Formation energy and density of states near the Fermi level computed for crystals that contain niobium

The table lists the formation energy and density of states near the Fermi level of 13 crystals that contain niobium, calculated with PBE in VASP. Unlike the other columns, the mean atomic mass is fixed by the formula alone.

```
crystal	formation energy (eV/atom)	mean atomic mass (u)	DOS within 0.2 eV of the Fermi level (states/eV per atom)
Nb2BO (R-3m)	-1.172	53.16	0.294
Zr2Hf2NbN5 (R3m)	-1.614	70.24	0.318
Zr3NbN4 (P4/mmm)	-1.545	52.83	0.383
Zr2Ti2NbN5 (C2/m)	-1.578	44.11	0.404
Ta3NbAl4 (I4/mmm)	-0.243	92.96	0.406
TaNb2VC3 (R3m)	-0.590	64.82	0.470
NbV2Mo2C5 (I4/mmm)	-0.264	44.67	0.528
TiNbTe2Se2 (Pm)	-0.766	92.32	0.566
Nb3WSi4 (Pm)	-0.406	71.86	0.605
NbMo2N3 (Immm)	-0.386	54.47	0.615
Nb3V3Fe2 (R3m)	-0.041	67.90	0.814
NbCo3Rh3W (P-4m2)	-0.245	95.28	0.824
ZrNb2 (I4/mmm)	0.032	92.35	1.522
```

Crystals with a higher density of states near the Fermi level mostly have a higher formation energy as well. Nb3WSi4 and Ta3NbAl4 run counter to this tendency. The density of states near the Fermi level of Nb3WSi4 (0.605 states/eV per atom) exceeds that of Ta3NbAl4 (0.406 states/eV per atom), whereas the formation energy of Nb3WSi4 (−0.406 eV/atom) is lower than that of Ta3NbAl4 (−0.243 eV/atom). The density of states near the Fermi level ranges from 0.294 states/eV per atom for Nb2BO to 1.522 states/eV per atom for ZrNb2.